We now look at 8 crystals that contain cadmium. Their refractive indices at 589 nm with excitons, as given below, come from G0W0+BSE calculations carried out in VASP. The crystal structures used here had been relaxed beforehand with r2SCAN. Unlike the other columns, the mean atomic mass needs no calculation of the crystal. The formula fixes it.

| crystal | structure | refractive index at 589 nm, with excitons | mean atomic mass (u) |
|---|---|---|---|
| Mg5CdTe6 | P31m | 2.72 | 83 |
| Be5CdTe6 | P31m | 3.03 | 77 |
| Cd2BiSbO6 | R3 | 2.48 | 65 |
| Be3CdSe4 | P-43m | 2.60 | 57 |
| CaCdO2 | P4/nmm | 2.29 | 46 |
| CdTiO3 | R3c | 2.40 | 42 |
| Ca2CdO3 | P-3m1 | 2.10 | 40 |
| CaCdC2O6 | R-3 | 1.78 | 27 |

Crystals with a higher refractive index at 589 nm with excitons mostly have a higher mean atomic mass as well, although this is a tendency rather than a strict rule. Compare Be5CdTe6 with Mg5CdTe6. Although the refractive index at 589 nm with excitons of Be5CdTe6 (3.03) is higher than that of Mg5CdTe6 (2.72), the mean atomic mass of Be5CdTe6 (77 u) is lower than that of Mg5CdTe6 (83 u).

For the refractive index at 589 nm with excitons, the two extremes are Be5CdTe6, at 3.03, and CaCdC2O6, at 1.78. If we separate out the 3 crystals that contain calcium, their refractive index at 589 nm with excitons averages 2.06. For the rest, the average is 2.65.